Effective hole mass, density and mean nearest-neighbour distance for a set of crystals of three elements

This table contains calculated values of effective hole mass, density and mean nearest-neighbour distance for 7 crystals of three elements. All calculations were done in CP2K 2026.2 using PBE.

| crystal | hole mass (mₑ) | density (g/cm³) | mean nearest-neighbour distance (Å) |
|---|---|---|---|
| GaInO3 (R3c) | 1.55 | 6.6 | 2.006 |
| Si3GeO8 (Cmmm) | 1.36 | 4.6 | 1.793 |
| Li2PdH4 (I4/mmm) | 1.23 | 3.1 | 1.819 |
| Mg4TiN4 (P-43m) | 1.17 | 2.9 | 2.097 |
| ZnCO3 (R-3c) | 1.74 | 4.2 | 1.473 |
| KInTe2 (I4/mcm) | 0.60 | 4.7 | 3.081 |
| Al4GaAs5 (Imm2) | 0.19 | 3.9 | 2.487 |

Crystals with a larger effective hole mass mostly have a smaller mean nearest-neighbour distance. One exception is GaInO3. Its effective hole mass is larger than that of Si3GeO8 (1.55 mₑ against 1.36 mₑ), but its mean nearest-neighbour distance, 2.006 Å, is larger than that of Si3GeO8, 1.793 Å. Of all crystals in the table, ZnCO3 has the largest effective hole mass, at 1.74 mₑ. Al4GaAs5 has the smallest, at 0.19 mₑ. Of the crystals in the table, 3 contain oxygen. Their mean effective hole mass is 1.55 mₑ, while that of the others is 0.80 mₑ.